### Calculated lattice parameter a and formation energy for crystals of the CdI2 type

Below you will find lattice parameter a and formation energy of 16 crystals of the CdI2 type. The numbers come from PET-OMAD-S calculations run in UPET. Mean atomic mass is listed for reference only. It comes from the formula, not from the calculations.

| crystal | a (Å) | formation energy (eV/atom) | mean atomic mass (u) |
|---|---|---|---|
| Ta2C | 3.0988 | −0.6494 | 124.64 |
| BaGe2 | 4.2028 | −0.5496 | 94.20 |
| CaGe2 | 3.9988 | −0.5116 | 61.78 |
| BaPb2 | 4.9674 | −0.4739 | 183.91 |
| CaSi2 | 3.8720 | −0.4084 | 32.08 |
| RhTe2 | 3.9318 | −0.3691 | 119.37 |
| LiAu2 | 2.8268 | −0.3006 | 133.63 |
| Al2Mo | 4.3822 | −0.1512 | 49.97 |
| LiAg2 | 2.8489 | −0.1011 | 74.23 |
| NbMo2 | 4.4687 | −0.0712 | 94.94 |
| NbW2 | 4.5109 | −0.0365 | 153.53 |
| W2C | 3.0344 | −0.0101 | 126.56 |
| LiSi2 | 3.8242 | 0.0124 | 21.04 |
| LiCu2 | 2.5401 | 0.0167 | 44.68 |
| Al2In | 3.0492 | 0.1407 | 56.26 |
| Ru2Mo | 4.3109 | 0.2638 | 99.36 |

We could not find any clear link between mean atomic mass and formation energy in these results.